Calculations with PBE+D3(BJ) in Quantum ESPRESSO gave the electron affinity and minimum direct gap of 12 single layers that contain oxygen, which are collected in the table.

```
crystal      electron affinity (eV)  minimum direct gap (eV)
CdPb3O4                         2.6                     1.76
AgNO2                           5.0                     1.91
HgSO4                           5.1                     2.31
MgSn2O3                         2.5                     2.44
Si2CO2                          4.4                     2.75
K2Pb3C3O9F2                     1.8                     3.23
Hg3B2O6                         3.1                     3.47
BiClO                           4.6                     3.49
Na2SnH6O6                       2.1                     3.92
Li2TeO3                         1.5                     4.17
AlHO2                           1.4                     4.28
Si3As2O9                        1.5                     5.30
```

Among these crystals the electron affinity is largest for HgSO4 (5.1 eV) and smallest for AlHO2 (1.4 eV). The data indicate that a smaller minimum direct gap is usually found alongside a larger electron affinity. Against the tendency, BiClO shows a larger electron affinity than MgSn2O3 (4.6 eV against 2.5 eV) together with a larger minimum direct gap (3.49 eV against 2.44 eV).